## Debye temperature, volume per atom, longitudinal speed of sound and maximum zone-centre phonon frequency without LO shift for a set of crystals that contain silicon

The Debye temperature, volume per atom, longitudinal speed of sound and maximum zone-centre phonon frequency without LO shift given here for 16 crystals that contain silicon are calculated values (PET-OMat-S, UPET 0.3.1). Calculations of this kind do not establish whether all of these crystals can be synthesized. Some of them exist only as computed structures.

```
crystal              elastic Debye temperature (K)  volume per atom (Å³)  longitudinal speed of sound (km/s)  max. phonon at Γ, no LO shift (cm⁻¹)
SiPb3 (P6_3mc)                               80.62                  36.7                               2.168                                264.17
Si7Sn (Pm)                                  483.10                  22.1                               6.956                                487.86
Si11Sn (P-4m2)                              523.57                  21.5                               7.432                                493.43
NbSiBi (P4/nmm)                             348.06                  19.9                               4.793                                342.79
Si6PbC (P1)                                 412.08                  19.1                               5.929                                721.08
PdPtSiGe (Pm)                               291.45                  16.0                               4.459                                363.11
Ti3WSi4 (Pmm2)                              428.14                  14.9                               6.206                                421.42
CoPt7Si8 (Pm)                               316.47                  14.9                               4.750                                427.13
Co4Mo4SiGe3 (P-43m)                         375.17                  14.8                               5.632                                332.49
Co2Pt2Si3Ge (Pm)                            378.83                  13.8                               5.211                                397.32
CoNi2RuSi8 (Cmmm)                           410.01                  13.7                               6.545                                393.16
CoMoSi2 (P4/mmm)                            467.31                  12.5                               6.528                                404.21
Co3PdSi3Ge (R3)                             448.19                  12.1                               6.061                                381.65
Si4PbC5 (I-4)                               746.77                  11.8                               8.307                                800.51
SiGe5N8 (I-4)                               666.54                  11.3                               7.987                                841.33
SiC2 (P3m1)                                1242.17                   9.0                              12.617                               1094.03
```

SiC2 has the highest maximum zone-centre phonon frequency without LO shift of all entries, 1094.03 cm⁻¹, while SiPb3 has the lowest maximum zone-centre phonon frequency without LO shift, 264.17 cm⁻¹. Crystals with a higher Debye temperature tend to have a higher maximum zone-centre phonon frequency without LO shift, although not without exception. Compared with CoPt7Si8, Co3PdSi3Ge has a higher Debye temperature (448.19 K against 316.47 K) and nevertheless a lower maximum zone-centre phonon frequency without LO shift (381.65 cm⁻¹ against 427.13 cm⁻¹). The 3 crystals that contain carbon have a mean maximum zone-centre phonon frequency without LO shift of 871.87 cm⁻¹, compared with 426.93 cm⁻¹ for the others.